Collected here are the density, formation energy and mean nearest-neighbour distance of 13 crystals of space group Fm-3m that contain antimony, as obtained from PET-OMat-S calculations in UPET. The mean atomic mass follows from the chemical formula alone and is not a result of the calculations.

| crystal | density (g/cm³) | formation energy (eV/atom) | mean atomic mass (u) | mean nearest-neighbour distance (Å) |
|---|---|---|---|---|
| Bi3Sb | 10.1 | 0.233 | 187.2 | 3.420 |
| Ir7Sb | 20.1 | 0.078 | 183.4 | 2.777 |
| Ni7Sb | 9.3 | −0.032 | 66.6 | 2.558 |
| Ni3Sb | 9.6 | −0.099 | 74.5 | 2.561 |
| AlFe6SbN2 | 7.8 | −0.119 | 51.2 | 2.050 |
| Cs3Sb | 4.2 | −0.343 | 130.1 | 4.046 |
| LiTl2SbI6 | 5.2 | −0.689 | 129.9 | 3.187 |
| Ca6BiSbN2 | 4.2 | −1.071 | 59.9 | 2.651 |
| K2AuSbCl6 | 3.3 | −1.267 | 61.0 | 2.885 |
| K3SbBr6 | 2.9 | −1.375 | 71.8 | 3.116 |
| K2AgSbCl6 | 2.8 | −1.386 | 52.1 | 2.885 |
| Rb3SbBr6 | 3.2 | −1.408 | 85.8 | 3.153 |
| Cs3SbBr6 | 3.4 | −1.467 | 100.0 | 3.198 |

At one end of the range lies Bi3Sb, with a formation energy of 0.233 eV/atom. At the other lies Cs3SbBr6, with −1.467 eV/atom. Where the formation energy is higher, the density is mostly higher too.

An exception to the tendency is found in K3SbBr6 and Cs3SbBr6, where the formation energy is higher for K3SbBr6 (−1.375 eV/atom versus −1.467 eV/atom) while the density of K3SbBr6 is lower (2.9 g/cm³ versus 3.4 g/cm³). Each step of the series K3SbBr6 −1.375 eV/atom, Rb3SbBr6 −1.408 eV/atom, Cs3SbBr6 −1.467 eV/atom, in which one element is exchanged for the next heavier member of its group, brings a drop in formation energy. Averaged over the 3 crystals that contain bromine, the formation energy is −1.417 eV/atom. For the remaining crystals the mean is −0.469 eV/atom.